## Calculated Fermi velocity, maximum zone-centre phonon frequency without LO shift and lattice parameter a of crystals of the Cu3Au type

For 10 crystals of the Cu3Au type, we calculated Fermi velocity, maximum zone-centre phonon frequency without LO shift and lattice parameter a with PBE in CP2K 2026.2. The results are in the table.

| crystal | mean Fermi velocity (×10⁵ m/s) | max. phonon at Γ, no LO shift (cm⁻¹) | a (Å) |
|---|---|---|---|
| TiPt3 | 2.59 | 170.70 | 3.950 |
| Zr3Ag | 2.72 | 186.67 | 4.410 |
| Ta3Ag | 3.59 | 185.46 | 4.156 |
| ZrZn3 | 4.16 | 202.98 | 4.074 |
| NiAu3 | 4.66 | 166.83 | 4.016 |
| Cu3Pt | 5.67 | 204.34 | 3.737 |
| TaAl3 | 5.79 | 322.11 | 3.996 |
| Al3Cu | 12.43 | 321.40 | 3.929 |
| Zn3Au | 13.15 | 191.17 | 3.959 |
| Al3Ag | 13.35 | 268.79 | 4.077 |

Where the Fermi velocity is higher, the maximum zone-centre phonon frequency without LO shift is usually higher too. Compare NiAu3 and Zr3Ag. NiAu3 has a higher Fermi velocity (4.66 ×10⁵ m/s, against 2.72 ×10⁵ m/s for Zr3Ag), but a lower maximum zone-centre phonon frequency without LO shift (166.83 cm⁻¹, against 186.67 cm⁻¹). Zn3Au and Cu3Pt are also an exception. Zn3Au has the higher Fermi velocity (13.15 ×10⁵ m/s against 5.67 ×10⁵ m/s), but its maximum zone-centre phonon frequency without LO shift is lower: 191.17 cm⁻¹ against 204.34 cm⁻¹. Zn3Au and Al3Ag match closely in Fermi velocity, at 13.15 ×10⁵ m/s and 13.35 ×10⁵ m/s. In maximum zone-centre phonon frequency without LO shift they differ clearly, at 191.17 cm⁻¹ and 268.79 cm⁻¹.